The following table gives the calculated density of states near the Fermi level, distance to the site's neighbours and substitution energy for each of 8 palladium-doped crystals. All values were obtained with r2SCAN in VASP.

| crystal | crystal structure | defect | DOS within 0.4 eV of the Fermi level (states/eV per atom) | mean distance to neighbours (Å) | substitution energy (eV) |
|---|---|---|---|---|---|
| Zr3Au | Pm-3n | Pd-doped, cell of 32 atoms | 0.970 | 3.065 | 0.3 |
| ZrAu2 | I4/mmm | Pd-doped, cell of 27 atoms | 0.472 | 2.896 | -0.7 |
| ScAl | CsCl type | Pd-doped, cell of 32 atoms | 0.512 | 2.895 | -0.7 |
| Nb | bcc | Pd-doped, cell of 32 atoms | 1.280 | 2.857 | -0.7 |
| Al5Ag | C2/m | Pd-doped, cell of 36 atoms | 0.319 | 2.800 | -1.7 |
| PtRu2 | R32 | Pd-doped, cell of 24 atoms | 1.154 | 2.740 | 0.5 |
| Al2Cu | I4/mcm | Pd-doped, cell of 24 atoms | 0.338 | 2.567 | -1.1 |
| RuO2 | P4_2/mnm | Pd-doped, cell of 24 atoms | 0.526 | 2.041 | 1.8 |

The distance to the site's neighbours ranges from 2.041 Å for Pd-doped RuO2 to 3.065 Å for Pd-doped Zr3Au. For these crystals, knowing the distance to the site's neighbours tells us little about the substitution energy. We treat the defects as neutral and give their energies for the exchange of atoms with the pure elements.